# Maximum shift of a host atom and outward shift of the neighbours of tungsten vacancies in crystals that contain sulfur

This table records the maximum shift of a host atom and outward shift of the neighbours obtained for 14 tungsten vacancies in crystals that contain sulfur. All values were calculated with GFN1-xTB in tblite.

| crystal | crystal structure | defect | max. shift of a host atom (Å) | mean outward shift of neighbours (Å) |
|---|---|---|---|---|
| W3TeS5 | – | W vacancy (next to 5 S and 1 Te), sheet, cell of 26 atoms | 0.56 | −0.09 |
| WS2 | P6_3/mmc | W vacancy, cell of 23 atoms | 0.10 | 0.01 |
| WMoSeS3 | P3m1 | W vacancy, cell of 23 atoms | 0.11 | 0.04 |
| W3SeS5 | – | W vacancy (next to 5 S and 1 Se), sheet, cell of 26 atoms | 0.08 | 0.01 |
| W3MoS8 | Pmm2 | W vacancy (site 3 of 3), cell of 23 atoms | 0.11 | 0.02 |
| W4Se3S5 | Cm | W vacancy (site 1 of 4), cell of 23 atoms | 0.47 | 0.02 |
| W3MoSe7S | P3m1 | W vacancy (site 3 of 3), cell of 35 atoms | 0.13 | 0.03 |
| W2SeS3 | P-6m2 | W vacancy (site 2 of 3), cell of 35 atoms | 0.11 | −0.06 |
| W4TeS7 | P3m1 | W vacancy (site 3 of 4), cell of 35 atoms | 0.31 | −0.03 |
| NbW2Se3S3 | – | W vacancy (site 2 of 2), sheet, cell of 26 atoms | 0.43 | −0.12 |
| NbWSeS3 | – | W vacancy, sheet, cell of 35 atoms | 0.43 | −0.08 |
| WSeS | – | W vacancy, sheet, cell of 35 atoms | 0.13 | −0.01 |
| W2Mo2SeS7 | Cm | W vacancy (next to 4 S and 2 Se), cell of 23 atoms | 0.51 | 0.04 |
| W4Se5S3 | P3m1 | W vacancy (site 2 of 4), cell of 35 atoms | 0.10 | −0.02 |

Of the entries, 4 contain molybdenum. Their mean outward shift of the neighbours was 0.03 Å, compared with −0.04 Å for the others. In these results, outward shift of the neighbours and maximum shift of a host atom did not appear to be related in any clear way.